# Calculated defect formation energy and maximum gap near the Fermi level of point defects in crystals that contain titanium

For 8 point defects in crystals that contain titanium, we calculated the defect formation energy and maximum gap near the Fermi level with PBE, using Quantum ESPRESSO, and the results are collected in the table below.

```
crystal     crystal structure                                               defect  defect formation energy (eV)  max. gap near the Fermi level (eV)
HfTiS4                     Pc                  Hf-on-Ti antisite, cell of 24 atoms                          -1.0                                 0.7
ZrTi2Pb3O9               P4mm           Ti vacancy (site 2 of 2), cell of 29 atoms                          12.0                                 0.7
ZrTiPb2O6                P4mm           O vacancy (next to 1 Zr), cell of 29 atoms                           4.8                                 1.2
TiWBi2O8                   C2            O vacancy (site 3 of 4), cell of 23 atoms                           4.1                                 1.3
TiSiO4                   Pnc2  O vacancy (next to 1 Si and 2 Ti), cell of 23 atoms                           5.5                                 1.4
ZrTiN2O                    Cc                  Ti-on-Zr antisite, cell of 30 atoms                           1.0                                 1.6
HfTiO4                 Pmn2_1                         Ti vacancy, cell of 23 atoms                          15.3                                 2.2
Zr2HfTiO8               P-42m                     O interstitial, cell of 25 atoms                           2.2                                 3.1
```

Averaged over the 3 crystals that contain hafnium, the maximum gap near the Fermi level is 2.0 eV, compared with 1.2 eV for the remaining ones. No clear connection between the maximum gap near the Fermi level and the defect formation energy emerges from these values.